Below are minimum optical phonon frequency, elastic constant C13, density and maximum zone-centre phonon frequency without LO shift for 9 crystals of three elements. These are calculated values, obtained with MACE-MPA-0 in MACE.

| crystal | structure | min. optical phonon at Γ (cm⁻¹) | C13 (GPa) | density (g/cm³) | max. phonon at Γ, no LO shift (cm⁻¹) |
|---|---|---|---|---|---|
| LaEuO3 | P3m1 | 86.7 | 71.90 | 7.07 | 418.2 |
| Mg3ZnO4 | R-3m | 115.0 | 74.30 | 4.30 | 578.5 |
| Fe2CoPt | P-6m2 | 61.8 | 104.13 | 11.63 | 208.1 |
| AlCu2Ir | P4/mmm | 143.9 | 180.31 | 11.06 | 254.9 |
| CrAuSe2 | P-3m1 | -42.8 | 80.15 | 8.29 | 180.5 |
| In8AsP7 | R3 | 53.9 | 39.65 | 5.06 | 294.4 |
| Cr3FeS8 | R-3 | 156.0 | 54.04 | 4.33 | 328.1 |
| Ta2Al3Pt | R-3m | 58.8 | 130.51 | 11.42 | 450.6 |
| HfSnS4 | I-4 | 59.4 | 6.40 | 3.66 | 378.5 |

For AlCu2Ir the elastic constant C13 is 180.31 GPa, the highest value here. For HfSnS4 it is 6.40 GPa, the lowest value. In most cases, the crystal with the higher elastic constant C13 also has the higher density. Mg3ZnO4 and In8AsP7 go against this tendency. Mg3ZnO4 has the higher elastic constant C13 of the two (74.30 GPa against 39.65 GPa). Yet its density is lower: 4.30 g/cm³ against 5.06 g/cm³. The table lists phonon frequencies. A negative entry marks an imaginary frequency. Such a frequency shows that the structure is not stable in this form.